Maximum gap near the Fermi level and substitution energy across selenium-doped crystals

This entry covers 10 selenium-doped crystals. Their maximum gap near the Fermi level and substitution energy come from r2SCAN calculations run in VASP 6.6.1.

```
crystal    crystal structure                      defect  max. gap near the Fermi level (eV)  substitution energy (eV)
ZnHgS2                P6_3mc  Se-doped, cell of 32 atoms                               0.794                     0.077
Cs2TeI6                Fm-3m  Se-doped, cell of 36 atoms                               1.388                     1.034
ZnAl2O4               spinel  Se-doped, cell of 28 atoms                               2.899                     6.664
ZnGa2O4               spinel  Se-doped, cell of 28 atoms                               1.647                     4.874
Al4SbAs2P              P-42m  Se-doped, cell of 64 atoms                               0.971                     0.525
SiC                 wurtzite  Se-doped, cell of 36 atoms                               1.084                     6.606
CdAg2SiS4             Pmn2_1  Se-doped, cell of 32 atoms                               1.420                     0.320
PbTiO3                  P4mm  Se-doped, cell of 40 atoms                               2.465                     8.488
TiO2                    Pnma  Se-doped, cell of 24 atoms                               1.709                     4.966
TaCu3Te4               P-43m  Se-doped, cell of 32 atoms                               1.267                    −0.515
```

The substitution energy mostly rises along with the maximum gap near the Fermi level. It does not hold for Se-doped CdAg2SiS4 and Se-doped SiC. Here the crystal with the larger maximum gap near the Fermi level, Se-doped CdAg2SiS4 (1.420 eV against 1.084 eV), is also the one whose substitution energy is lower (0.320 eV against 6.606 eV). Likewise, Se-doped TaCu3Te4 does not follow the pattern relative to Se-doped Al4SbAs2P. Its maximum gap near the Fermi level is larger (1.267 eV, compared with 0.971 eV for Se-doped Al4SbAs2P), and yet its substitution energy of −0.515 eV is lower than the value of 0.525 eV for Se-doped Al4SbAs2P. The largest maximum gap near the Fermi level belongs to Se-doped ZnAl2O4, and the smallest to Se-doped ZnHgS2.